Worked example: formation energy, density of states near the Fermi level and volume per atom of crystals of space group I-4m2

Using the unnamed code at the r2SCAN level, we computed the formation energy, density of states near the Fermi level and volume per atom of 11 crystals of space group I-4m2. The table collects these results.

```
crystal    formation energy (eV/atom)  DOS within 0.2 eV of the Fermi level (states/eV per atom)  volume per atom (Å³)
HfTi2MoN4                     -1.4882                                                        0.6                 10.21
Zr4CN2                        -1.4282                                                        0.6                 14.21
TiAlN                         -0.8612                                                        0.6                 11.81
HfTaNb2C4                     -0.8295                                                        0.3                 11.48
SrTaNiAs2                     -0.7291                                                        0.7                 20.70
TiAl2Ir                       -0.7275                                                        0.4                 14.69
CaZnNiP2                      -0.6738                                                        0.5                 16.35
BaMgIn3                       -0.4974                                                        0.3                 29.52
PdPtGe                        -0.4605                                                        0.3                 16.50
InGe                           0.2321                                                        0.5                 22.64
V2Ge2SnC                       0.2758                                                        0.6                 17.99
```

Of the crystals in the table, V2Ge2SnC has the highest formation energy, 0.2758 eV/atom, and HfTi2MoN4 has the lowest, -1.4882 eV/atom. Crystals with a larger volume per atom mostly have a higher formation energy as well, although this is a tendency rather than a strict rule. A counterexample is found in BaMgIn3 and V2Ge2SnC: 29.52 Å³ against 17.99 Å³ in volume per atom, so BaMgIn3 has the larger volume per atom, but -0.4974 eV/atom against 0.2758 eV/atom in formation energy, so its formation energy is lower. The 3 crystals that contain germanium have a mean formation energy of 0.0158 eV/atom, the others one of -0.9044 eV/atom.